**Point defects in crystals that contain silicon: calculated maximum atomic spin moment and gap between filled and empty levels**

We calculated the maximum atomic spin moment and gap between filled and empty levels of 18 point defects in crystals that contain silicon with PBEsol in Quantum ESPRESSO, and the table collects the results.

| crystal | crystal structure | defect | max. spin moment of an atom (μB) | gap between filled and empty levels (eV) |
|---|---|---|---|---|
| MgSiO3 | Pnma | Si vacancy, cell of 39 atoms | 0.38 | 0.000 |
| BaSi6N8 | Imm2 | 12.5% C | 0.34 | 0.257 |
| CaFeSi2O6 | C2/c | 8.33% N | 3.52 | 0.185 |
| ZrTiSi2O8 | Pm | 12.5% N | 0.50 | 0.507 |
| SiGe5N8 | I-4 | Al-doped, cell of 28 atoms | 0.07 | 0.000 |
| TiSiGe2N4O2 | P1 | 12.5% C | 0.38 | 0.900 |
| CaSiO3 | P-1 | In-doped, cell of 30 atoms | 0.12 | 0.000 |
| Si2GeO6 | C2 | 4.17% N | 0.54 | 0.976 |
| TiSiO4 | P2/c | 4.17% N | 0.53 | 1.119 |
| SiGeN2O | Cm | P-doped, cell of 30 atoms | 0.32 | 0.875 |
| MgZnSiO4 | Cm | B-doped, cell of 28 atoms | 0.20 | 0.000 |
| Si2CO6 | C2 | 25% Sb | 0.17 | 0.366 |
| Si3N4 | P6_3/m | N vacancy (site 1 of 2), cell of 41 atoms | 0.05 | 0.000 |
| LaNbSi2O8 | I-4m2 | Si vacancy (site 1 of 2), cell of 35 atoms | 0.49 | 0.295 |
| Sc2SiGeO7 | Cm | 7.14% N | 0.49 | 0.502 |
| Zn2SiO4 | I-42d | In-doped, cell of 28 atoms | 0.12 | 0.000 |
| Mg2SiGeN4 | P2_1 | B-doped, cell of 32 atoms | 0.15 | 0.000 |
| Y2Si2O7 | C2/m | Ga-doped, cell of 33 atoms | 0.27 | 0.045 |

Comparing any two crystals, the one with the larger maximum atomic spin moment usually has the larger gap between filled and empty levels too. CaFeSi2O6 with 8.33% N and TiSiGe2N4O2 with 12.5% C go against this tendency: CaFeSi2O6 with 8.33% N has the larger maximum atomic spin moment (3.52 μB against 0.38 μB), yet its gap between filled and empty levels, 0.185 eV, is smaller than that of TiSiGe2N4O2 with 12.5% C, 0.900 eV.